Listed here are 9 crystals of space group Imma with their band gap and mean nearest-neighbour distance, calculated at the r2SCAN level using VASP. The mean atomic mass in the table is not a result of the calculations but follows from the chemical formula.

```
crystal  mean atomic mass (u)  band gap (eV)  mean nearest-neighbour distance (Å)
MgSnO2                     44          2.093                                2.042
PdGeO2                     53          0.000                                2.035
Li2BrCl                    32          6.223                                2.616
NbCrMo                     80          0.000                                2.656
GeSnTe2                   112          0.000                                3.055
Si2Ge                      43          0.654                                2.370
Ca3GeO                     42          0.404                                2.511
HfTiSe4                    90          0.000                                2.594
SnSeS                      77          0.733                                2.630
```

A larger band gap usually goes with a lower mean atomic mass in this table. The tendency does not hold for MgSnO2 and Ca3GeO. The band gap is 2.093 eV for MgSnO2 and 0.404 eV for Ca3GeO, so it is larger for MgSnO2, whereas the mean atomic mass of MgSnO2 (44 u) is higher than that of Ca3GeO (42 u).